Using VASP with HSE06, band gaps were calculated for 10 crystals of space group P4/mmm. The table gives the results. All calculations start from structures relaxed with PBEsol. Mean atomic masses come from the formulas, not from the calculations.

| crystal | band gap (eV) | mean atomic mass (u) |
|---|---|---|
| LiCuCl2 | 3.441 | 35.35 |
| SrTi2SnO6 | 2.551 | 39.81 |
| Mg2ZrTiO6 | 2.453 | 28.37 |
| Ca2InSbO6 | 1.653 | 41.27 |
| InTlI2 | 1.404 | 143.25 |
| BaSrAsCl | 0.165 | 83.83 |
| Pb2SbF | 0.000 | 138.79 |
| CsZn4Sb2As | 0.000 | 89.11 |
| La2AlFeO6 | 0.000 | 45.66 |
| SmGd2AlN | 0.000 | 101.17 |

The mean atomic mass mostly runs against the band gap here, with some exceptions. Compare InTlI2 with La2AlFeO6. The band gap of InTlI2 is 1.404 eV, that of La2AlFeO6 0.000 eV, and yet the mean atomic mass of InTlI2 (143.25 u) is higher than that of La2AlFeO6 (45.66 u).